Below you will find 19 crystals of space group P1, each with its shear modulus, mean nearest-neighbour distance and bulk modulus. These numbers were calculated, not measured: the method is PET-MAD-S 1.6, and the program is UPET.

```
crystal	shear modulus (GPa)	mean nearest-neighbour distance (Å)	bulk modulus (GPa)
Ba2Se3S	12	2.6407	32.71
Si2Sn2Se7S	13	2.2915	20.72
ZrZnCu2Se3S	17	2.3568	67.19
Ga2In6Te6SeS	17	2.9170	37.98
GaInAu2S6	18	2.3703	26.59
In10Sb3As6P	24	2.6552	52.11
Ga2InSb3As2P4	25	2.4899	45.59
CdCu2GeS4	26	2.2948	70.42
Si4Ge4Sn3Pb	31	2.4808	58.17
AlGaCu2SeS3	32	2.2946	75.39
Ga2In2SbAsP2	32	2.4645	59.99
Al10Sb5As4P	34	2.5049	58.85
AlGaIn6P8	34	2.4611	67.76
Al5InSbAs3P2	36	2.4481	65.77
Ga6AsP4N	54	2.1995	86.91
Ga2InB3As2P4	64	2.1136	95.60
Sc3Ga4InN8	65	1.9900	156.36
TaNbPN	133	2.3095	222.48
Si8GeSnC10	164	1.8992	196.20
```

The largest mean nearest-neighbour distance belongs to Ga2In6Te6SeS (2.9170 Å), and the smallest to Si8GeSnC10 (1.8992 Å). Crystals with a higher bulk modulus mostly have a smaller mean nearest-neighbour distance. Here is one case that does not fit: the bulk modulus is 59.99 GPa for Ga2In2SbAsP2 and 20.72 GPa for Si2Sn2Se7S, while the mean nearest-neighbour distance is 2.4645 Å for Ga2In2SbAsP2 and 2.2915 Å for Si2Sn2Se7S, so Ga2In2SbAsP2 has the larger mean nearest-neighbour distance of the two. Here is one more case that breaks the pattern. The bulk modulus is higher for Al10Sb5As4P (58.85 GPa) than for GaInAu2S6 (26.59 GPa), yet the mean nearest-neighbour distance of Al10Sb5As4P, 2.5049 Å, is larger than the 2.3703 Å found for GaInAu2S6.